Crystals of the Cu3Au type: density and volume per atom

This table lists the density and volume per atom of 9 crystals of the Cu3Au type. The values were calculated with LDA in VASP 6.6.1.

```
crystal  density (g/cm³)  volume per atom (Å³)
MnZn3               8.50                  12.3
TaRh3              14.54                  14.0
AlPt3              17.77                  14.3
Ti3Zn               5.81                  14.9
Ti3Nb               6.00                  16.4
SrBe3               2.67                  17.8
Li3Mg               1.00                  18.8
SrMg3               2.39                  27.9
SrCa3               2.13                  40.6
```

- The volume per atom and the density seem to move in opposite directions. There may be exceptions to this.
- Comparing AlPt3 and MnZn3 shows an exception. The volume per atom is larger for AlPt3 (14.3 Å³) than for MnZn3 (12.3 Å³). The density, however, is higher for AlPt3 (17.77 g/cm³) than for MnZn3 (8.50 g/cm³).
- AlPt3 has the larger volume per atom, but it is still denser than MnZn3. The reason is that its atoms are heavier on average. The mean atomic mass is 153 u for AlPt3 and 63 u for MnZn3. Density is mean atomic mass divided by volume per atom, so the heavier atoms decide it.
- A mean volume per atom of 28.8 Å³ is found for the 3 crystals that contain strontium. The remaining crystals give a mean of 15.1 Å³.